A table of crystals of three elements with their electronic permittivity and minimum direct gap

For 7 crystals of three elements, the table gives the electronic permittivity and minimum direct gap. These are calculated values, obtained with PBEsol in Quantum ESPRESSO. We did not relax the structures with the same method: that step had already been done with PBE.

```
crystal                electronic relative permittivity  minimum direct gap (eV)
BaBrF (P4/nmm)                                      3.3                    4.730
Li2ZrF6 (P-31m)                                     2.3                    6.755
NaNbO3 (R3m)                                        5.2                    3.381
HfSnO4 (P-4m2)                                      5.3                    1.814
Sc2InN3 (P-3m1)                                     9.7                    2.059
Rb3BrCl2 (P-3m1)                                    2.7                    4.374
HfPtSi (half-Heusler)                              15.6                    2.119
```

The minimum direct gap ranges from 1.814 eV for HfSnO4 up to 6.755 eV for Li2ZrF6. In most of the table, the minimum direct gap falls as the electronic permittivity rises, so that a higher electronic permittivity tends to come with a smaller minimum direct gap. HfPtSi and HfSnO4 go against the tendency. Although the electronic permittivity of HfPtSi is higher (15.6 versus 5.3), its minimum direct gap is larger than that of HfSnO4 (2.119 eV versus 1.814 eV).